Mean nearest-neighbour distance and layer spacing of sheets that contain antimony

For 10 sheets that contain antimony, mean nearest-neighbour distance and layer spacing as calculated with rev-vdW-DF2 using VASP 6.6.1.

| crystal | form | mean nearest-neighbour distance (Å) | layer spacing (Å) |
|---|---|---|---|
| BiSb3Te3Se3 | 2 layers | 2.914 | 9.959 |
| GaBi2SbTe6 | 2 layers | 2.914 | 10.299 |
| BiSb3Te5Se | 2 layers | 2.977 | 10.146 |
| GaSb | turned 180°, Sb over Sb | 2.794 | 9.572 |
| GeSb2Se4 | parallel, Se over Sb | 2.786 | 13.446 |
| Ge2Sb4Te5S3 | 2 layers | 2.786 | 13.845 |
| GeSb2S4 | turned 180°, S over S | 2.656 | 13.590 |
| Sb2TeSe2 | 3 layers | 2.930 | 9.744 |
| GeBiSbS4 | turned 180°, S over a deeper S | 2.679 | 12.840 |
| GeBiSbSe4 | 2 layers | 2.808 | 13.155 |

Crystals with a larger mean nearest-neighbour distance mostly have a smaller layer spacing. Against the trend, BiSb3Te5Se has a larger mean nearest-neighbour distance than GaSb, 2.977 Å against 2.794 Å, while its layer spacing of 10.146 Å is larger than the 9.572 Å of GaSb.